# Computed lattice parameter a and Fermi velocity for crystals with the Heusler structure

We calculated the lattice parameter a and Fermi velocity of 12 crystals with the Heusler structure using r2SCAN+rVV10 as implemented in VASP, and the results are collected in the following table.

```
crystal,a (Å),mean Fermi velocity (×10⁵ m/s)
TiCo2Ge,5.795,4.272
CuAu2Sn,6.545,9.832
Cd2AgAu,6.668,15.080
TiNbAl2,6.385,3.673
FeCoNi2,5.627,3.919
MnCo2Ge,5.675,5.398
Ni2AuSn,6.114,7.161
ZrZnCu2,6.144,5.950
LiIn2Pt,6.527,12.068
HfAlNi2,6.020,4.071
NiAg2Sn,6.417,6.953
Co2CuSn,5.859,3.169
```

Among the crystals in the table, Cd2AgAu has the largest lattice parameter a (6.668 Å), whereas FeCoNi2 has the smallest (5.627 Å). A higher Fermi velocity is mostly found in crystals whose lattice parameter a is also larger. Not all pairs follow the trend. For TiNbAl2, the lattice parameter a is larger than for MnCo2Ge (6.385 Å against 5.675 Å), while the Fermi velocity of TiNbAl2 (3.673 ×10⁵ m/s) is lower than that of MnCo2Ge (5.398 ×10⁵ m/s). A mean lattice parameter a of 5.739 Å is found for the 4 crystals that contain cobalt, against 6.353 Å for the remaining crystals.